We calculate the change in volume per atom and distance to the site's neighbours of 20 point defects in crystals that contain oxygen with CHGNet 0.3.0+D3(BJ) in the chgnet package and collect the values in the table below.

| crystal | crystal structure | defect | change in volume (%) | mean distance to neighbours (Å) |
|---|---|---|---|---|
| BPO4 | I-4 | 20% Zn | 8.229 | 1.90 |
| Ba2LaNbO6 | C2/m | 8.33% Cl | 5.285 | 2.66 |
| CO2 | P4_12_12 | 25% B | 5.039 | 1.46 |
| Rb2Sn2O3 | R-3m | 25% Bi | 3.756 | 2.10 |
| InGaZnO4 | R3m | Nb-doped, cell of 28 atoms | 3.089 | 2.04 |
| Ca3WO6 | P2_1/c | 4.17% Cl | 3.018 | 2.52 |
| Ga2In2GeO8 | Cm | Hg-doped, cell of 26 atoms | 2.417 | 2.36 |
| Sc2AlGaO6 | R3 | Ce-doped, cell of 40 atoms | 2.054 | 2.29 |
| MgZnSi2O6 | R3 | 12.5% Ga | 2.040 | 1.96 |
| ZrHfO4 | Pc | 12.5% N | 1.449 | 2.24 |
| WMoO4 | P-6m2 | 6.25% F, −1% biaxial strain in the (0001) plane | 1.348 | 2.24 |
| HfTiO4 | I4_1md | Nb-doped, cell of 36 atoms | 1.115 | 2.01 |
| MgZnW2O8 | P2 | F-doped, cell of 24 atoms | 0.554 | 2.01 |
| Ba5SrO6 | C2/m | Rb-doped, cell of 24 atoms | 0.550 | 2.90 |
| ZnCdO2 | P3m1 | 4.17% N | 0.125 | 2.00 |
| MgHfTiO5 | Amm2 | Ta-doped, cell of 48 atoms | -0.162 | 2.00 |
| Li2TaNbO6 | R3 | Mo-doped, cell of 40 atoms | -0.432 | 2.00 |
| AgSbO3 | Fd-3m | Mn-doped, cell of 40 atoms | -1.006 | 2.41 |
| ZnSb2O4 | P4_2/mbc | Sn-doped, cell of 28 atoms | -2.418 | 2.13 |
| SiO2 | P3_221 | 16.7% B | -5.968 | 1.46 |

The change in volume per atom and the distance to the site's neighbours show no clear relation in this table. Nearly equal changes in volume per atom, 0.554 % for F-doped MgZnW2O8 and 0.550 % for Rb-doped Ba5SrO6, come with distances to the site's neighbours that differ clearly, 2.01 Å and 2.90 Å.